Density of states near the Fermi level and lattice parameter a for a set of crystals with the cubic perovskite structure that contain oxygen

For 8 crystals with the cubic perovskite structure that contain oxygen, the density of states near the Fermi level and lattice parameter a were calculated with AM05, using VASP 6.6.1, and the results are collected in the following table. Of the quantities listed, only the mean atomic mass is independent of the calculations, since it is fixed by the formula.

| crystal | DOS within 0.2 eV of the Fermi level (states/eV per atom) | a (Å) | mean atomic mass (u) |
|---|---|---|---|
| BaTaO3 | 0.226 | 4.07 | 73.3 |
| NbPbO3 | 0.399 | 4.06 | 69.6 |
| SrTaO3 | 0.225 | 4.02 | 63.3 |
| SrNbO3 | 0.235 | 4.02 | 45.7 |
| BaRuO3 | 0.765 | 3.99 | 57.3 |
| LaVO3 | 0.542 | 3.85 | 47.6 |
| LaCoO3 | 0.861 | 3.78 | 49.2 |
| AlGaO3 | 0.419 | 3.64 | 28.9 |

In general, the lattice parameter a decreases as the density of states near the Fermi level increases, although the correspondence is not strict. BaRuO3 departs from this tendency. Its density of states near the Fermi level is higher than that of AlGaO3 (0.765 states/eV per atom against 0.419 states/eV per atom), yet its lattice parameter a is larger (3.99 Å against 3.64 Å). Within this set, the highest density of states near the Fermi level belongs to LaCoO3 (0.861 states/eV per atom), while the lowest density of states near the Fermi level is found for SrTaO3 (0.225 states/eV per atom).